Below are Fermi velocity, volume per atom, density of states near the Fermi level and density of 12 crystals that contain nickel, all computed with PBEsol in VASP 6.6.1.

```json
[
  {"crystal": "InNiPd2", "structure": "F-43m", "mean Fermi velocity (×10⁵ m/s)": 5.082, "volume per atom (Å³)": 14.7, "DOS within 0.2 eV of the Fermi level (states/eV per atom)": 0.527, "density (g/cm³)": 10.9},
  {"crystal": "Ni3Sb", "structure": "Cu3Au type", "mean Fermi velocity (×10⁵ m/s)": 2.666, "volume per atom (Å³)": 12.5, "DOS within 0.2 eV of the Fermi level (states/eV per atom)": 0.875, "density (g/cm³)": 9.9},
  {"crystal": "InNi2Cu", "structure": "I4/mmm", "mean Fermi velocity (×10⁵ m/s)": 6.623, "volume per atom (Å³)": 12.8, "DOS within 0.2 eV of the Fermi level (states/eV per atom)": 0.366, "density (g/cm³)": 9.6},
  {"crystal": "Ni3Cu", "structure": "I4/mmm", "mean Fermi velocity (×10⁵ m/s)": 2.106, "volume per atom (Å³)": 10.6, "DOS within 0.2 eV of the Fermi level (states/eV per atom)": 1.251, "density (g/cm³)": 9.4},
  {"crystal": "InNiCuSn", "structure": "F-43m", "mean Fermi velocity (×10⁵ m/s)": 7.146, "volume per atom (Å³)": 17.1, "DOS within 0.2 eV of the Fermi level (states/eV per atom)": 0.501, "density (g/cm³)": 8.6},
  {"crystal": "TmNiP", "structure": "half-Heusler", "mean Fermi velocity (×10⁵ m/s)": 0.523, "volume per atom (Å³)": 16.7, "DOS within 0.2 eV of the Fermi level (states/eV per atom)": 3.024, "density (g/cm³)": 8.6},
  {"crystal": "Zn3Ni", "structure": "P4/mmm", "mean Fermi velocity (×10⁵ m/s)": 6.630, "volume per atom (Å³)": 12.8, "DOS within 0.2 eV of the Fermi level (states/eV per atom)": 0.363, "density (g/cm³)": 8.3},
  {"crystal": "MnAlCoNi", "structure": "P4mm", "mean Fermi velocity (×10⁵ m/s)": 3.660, "volume per atom (Å³)": 11.5, "DOS within 0.2 eV of the Fermi level (states/eV per atom)": 0.488, "density (g/cm³)": 7.2},
  {"crystal": "FeNiAsBr", "structure": "P3m1", "mean Fermi velocity (×10⁵ m/s)": 1.926, "volume per atom (Å³)": 16.0, "DOS within 0.2 eV of the Fermi level (states/eV per atom)": 1.164, "density (g/cm³)": 7.0},
  {"crystal": "Ni2SO", "structure": "P3m1", "mean Fermi velocity (×10⁵ m/s)": 2.856, "volume per atom (Å³)": 12.5, "DOS within 0.2 eV of the Fermi level (states/eV per atom)": 1.028, "density (g/cm³)": 5.5},
  {"crystal": "NiSi2", "structure": "CdI2 type", "mean Fermi velocity (×10⁵ m/s)": 9.671, "volume per atom (Å³)": 12.4, "DOS within 0.2 eV of the Fermi level (states/eV per atom)": 0.289, "density (g/cm³)": 5.1},
  {"crystal": "MgNiPBr", "structure": "Pmm2", "mean Fermi velocity (×10⁵ m/s)": 3.240, "volume per atom (Å³)": 21.5, "DOS within 0.2 eV of the Fermi level (states/eV per atom)": 0.693, "density (g/cm³)": 3.7}
]
```

The density is highest for InNiPd2, at 10.9 g/cm³, and lowest for MgNiPBr, at 3.7 g/cm³. Sorting by density leaves the density of states near the Fermi level without a clear pattern. The 3 entries that contain indium average 9.7 g/cm³ in density, against 7.2 g/cm³ for all other entries.